The band gaps of crystals of space group I-4m2 that contain nitrogen

This section turns to 9 crystals of space group I-4m2 that contain nitrogen, whose band gaps were computed with PBEsol as implemented in FLEUR and are listed in the table that follows. The geometries were not relaxed anew here, but taken from an earlier relaxation with r2SCAN. Unlike the other columns, the mean atomic mass is not calculated but simply follows from the formula of each crystal.

```
crystal    band gap (eV)  mean atomic mass (u)
ScAl2InN4            1.9                    34
Zr4CN2               0.0                    58
YScIn2N4             1.1                    52
Lu2ScInN4            0.6                    71
Hf4CN2               0.0                   108
Zr2Hf2CN2            0.0                    83
Y2ScInN4             0.8                    49
Al2InAs2N            0.0                    55
Al3As2N              0.2                    41
```

In most cases, a crystal whose mean atomic mass is higher than that of another has the smaller band gap of the two, though some pairs depart from this pattern. An exception can be seen in YScIn2N4 compared with Al3As2N, since YScIn2N4 has a higher mean atomic mass (52 u as opposed to 41 u) but a larger band gap (1.1 eV as opposed to 0.2 eV). These results say nothing about whether each crystal can be made in practice, and some of the structures considered are purely hypothetical.